This table covers 11 crystals of two elements. The columns give volume per atom and density, calculated with bond-order in LAMMPS 22 Jul 2025. No calculation is needed for the mean atomic mass. The formula gives it.

| crystal | structure | volume per atom (Å³) | density (g/cm³) | mean atomic mass (u) |
|---|---|---|---|---|
| CdTe | zinc blende | 34.09 | 5.85 | 120.00 |
| CdTe | wurtzite | 34.09 | 5.85 | 120.00 |
| CdTe | P3_121 | 30.47 | 6.54 | 120.00 |
| CdSe | wurtzite | 27.62 | 5.75 | 95.69 |
| CdSe | zinc blende | 27.60 | 5.76 | 95.69 |
| ZnTe | wurtzite | 27.41 | 5.85 | 96.49 |
| ZnTe | P6_3mc | 27.40 | 5.85 | 96.49 |
| ZnTe | zinc blende | 27.39 | 5.85 | 96.49 |
| GaAs | zinc blende | 22.71 | 5.29 | 72.32 |
| GaAs | wurtzite | 22.71 | 5.29 | 72.32 |
| GaAs | Pa-3 | 20.65 | 5.82 | 72.32 |

3 crystals contain gallium. Their mean volume per atom is 22.02 Å³. For the others it is 29.51 Å³. Crystals with a larger volume per atom mostly have a higher mean atomic mass as well. CdSe (wurtzite) does not follow this. Its volume per atom is larger than that of ZnTe (P6_3mc), 27.62 Å³ against 27.40 Å³. Yet its mean atomic mass is lower: 95.69 u against 96.49 u.